Density and volume per atom of crystals of space group P2

Below are density and volume per atom of 11 crystals of space group P2, calculated with r2SCAN using GPAW. Only the mean atomic mass is not calculated. It is fixed by the formula.

| crystal | mean atomic mass (u) | density (g/cm³) | volume per atom (Å³) |
|---|---|---|---|
| Si10GeSn5 | 59 | 4.022 | 24.438 |
| ZrVSi4 | 42 | 4.810 | 14.644 |
| ZrWSn2Se4S4 | 80 | 5.259 | 25.171 |
| ZrTiNb4Si12 | 47 | 5.282 | 14.807 |
| ZrHfTi2Si4Ge4 | 64 | 6.623 | 16.053 |
| ZrTaSi4 | 64 | 6.886 | 15.454 |
| GeSn3Pb4 | 157 | 7.138 | 36.570 |
| ZrWSi4 | 65 | 7.222 | 14.845 |
| HfTiSi2Ge2 | 71 | 7.429 | 15.937 |
| ZrTiTa4Si12 | 67 | 7.521 | 14.717 |
| AgAuSn6Bi2 | 144 | 8.843 | 26.947 |

GeSn3Pb4 and ZrVSi4 mark the two ends of the range in volume per atom, with 36.570 Å³ and 14.644 Å³. Crystals with a larger volume per atom mostly have a higher mean atomic mass as well. The trend does not hold for Si10GeSn5 and ZrTiTa4Si12. Although the volume per atom of Si10GeSn5 is larger (24.438 Å³ versus 14.717 Å³), its mean atomic mass is lower (59 u versus 67 u). The mean volume per atom is 16.362 Å³ among the 8 crystals that contain silicon and 29.563 Å³ among the others. Calculations of this kind do not show whether all of these crystals can be made, and some exist only on paper.